For this part of the report we calculated the change in volume per atom, density of states near the Fermi level and distance to the site's neighbours of 10 platinum-doped crystals using HSE06 in the unnamed plane-wave code, and the results are collected in the table.

| crystal | crystal structure | defect | change in volume (%) | DOS within 0.4 eV of the Fermi level (states/eV per atom) | mean distance to neighbours (Å) |
|---|---|---|---|---|---|
| HfN | rock salt | Pt-doped, cell of 32 atoms | 1.85 | 0.24 | 2.430 |
| MoP | WC type | Pt-doped, cell of 36 atoms | 0.56 | 0.28 | 2.488 |
| WSi2 | I4/mmm | Pt-doped, cell of 48 atoms | 0.49 | 0.09 | 2.642 |
| CuSn | NiAs type | Pt-doped, cell of 32 atoms | 0.42 | 0.27 | 2.695 |
| IrO2 | rutile | Pt-doped, cell of 24 atoms | 0.32 | 0.35 | 1.983 |
| VIr3 | Cu3Au type | Pt-doped, cell of 32 atoms | 0.22 | 0.37 | 2.700 |
| AlPd | P2_13 | Pt-doped, cell of 32 atoms | 0.00 | 0.23 | 2.786 |
| W | bcc | Pt-doped, cell of 32 atoms | -0.02 | 0.37 | 2.771 |
| Nb3Au2 | I4/mmm | Pt-doped, cell of 25 atoms | -0.40 | 0.52 | 3.012 |
| Ti | hcp | Pt-doped, cell of 36 atoms | -0.72 | 0.73 | 2.879 |

When we compare the distance to the site's neighbours with the change in volume per atom, we see that a larger distance to the site's neighbours usually comes with a smaller change in volume per atom. One case that goes against this is Pt-doped MoP compared with Pt-doped IrO2. With a distance to the site's neighbours of 2.488 Å against 1.983 Å, Pt-doped MoP has the larger distance to the site's neighbours, but its change in volume per atom of 0.56 % is larger than the 0.32 % of Pt-doped IrO2. The largest change in volume per atom we found belongs to Pt-doped HfN, at 1.85 %. The smallest belongs to Pt-doped Ti, at -0.72 %.